### Films with (11-20) faces: mean nearest-neighbour distance and minimum direct gap

For 11 films with (11-20) faces, mean nearest-neighbour distance and minimum direct gap were calculated with PBEsol+D3(BJ), using SIESTA 5.4.2. The results are collected below.

```
crystal         crystal structure    film  mean nearest-neighbour distance (Å)  minimum direct gap (eV)
RbLaF4(11-20)                R-3m   4.2 Å                               2.3541                      6.4
LaAgF4(11-20)                R-3m   6.2 Å                               2.3321                      2.9
MgHgS2(11-20)                 R3m   4.1 Å                               2.4090                      2.7
CdZnS2(11-20)                P3m1   5.9 Å                               2.3452                      2.5
ZnCdSe2(11-20)                R3m   4.1 Å                               2.4478                      2.4
CdS(11-20)               wurtzite   6.2 Å                               2.4730                      2.3
Cd2HgS3(11-20)               P3m1   4.1 Å                               2.4546                      2.0
Zn2AsBr(11-20)                R3m   8.1 Å                               2.4046                      1.4
AlInP2(11-20)                 R3m   6.1 Å                               2.3969                      0.6
Sr2IN(11-20)                 R-3m   5.9 Å                               2.6565                      0.5
In2S3(11-20)                 R-3c  13.1 Å                               2.5317                      0.4
```

Crystals with larger minimum direct gaps mostly have smaller mean nearest-neighbour distances. The trend does not always hold. ZnCdSe2(11-20) has a larger minimum direct gap than AlInP2(11-20) (2.4 eV against 0.6 eV), yet its mean nearest-neighbour distance is larger: 2.4478 Å compared with 2.3969 Å. A further case is CdS(11-20) against Zn2AsBr(11-20). Although CdS(11-20) has the larger minimum direct gap (2.3 eV versus 1.4 eV), its mean nearest-neighbour distance is larger, at 2.4730 Å compared with 2.4046 Å for Zn2AsBr(11-20).